The following table contains maximum atomic spin moment and maximum gap near the Fermi level for 8 point defects in crystals that contain oxygen. The values were calculated with Quantum ESPRESSO 7.5 at the PBE level.

| crystal | crystal structure | defect | max. spin moment of an atom (μB) | max. gap near the Fermi level (eV) |
|---|---|---|---|---|
| CaMnO3 | Pnma | 8.33% N | 2.28 | 0.27 |
| NiO | R-3m | Cu-doped, cell of 28 atoms | 1.34 | 0.31 |
| Ba2HfTiO6 | Amm2 | 16.7% N | 0.59 | 1.66 |
| Ba2I2O | Ibam | 12.5% Te | 0.54 | 2.17 |
| HgSO4 | – | Au-doped, sheet, cell of 24 atoms | 0.33 | 1.36 |
| Al2SiO5 | P-1 | Zn-doped, cell of 32 atoms | 0.23 | 4.97 |
| Mg2TiGeO6 | R3 | Mg-on-Ti antisite, cell of 40 atoms | 0.18 | 3.23 |
| SiGeO4 | I-4 | Sb-doped, cell of 30 atoms | 0.12 | 2.40 |

The maximum gap near the Fermi level ranges from 0.27 eV for CaMnO3 with 8.33% N to 4.97 eV for Zn-doped Al2SiO5. Crystals with a larger maximum gap near the Fermi level tend to have a smaller maximum atomic spin moment. An exception is formed by Zn-doped Al2SiO5 and Sb-doped SiGeO4: the maximum gap near the Fermi level of Zn-doped Al2SiO5 (4.97 eV) is larger than that of Sb-doped SiGeO4 (2.40 eV), yet its maximum atomic spin moment (0.23 μB) is larger than that of Sb-doped SiGeO4 (0.12 μB).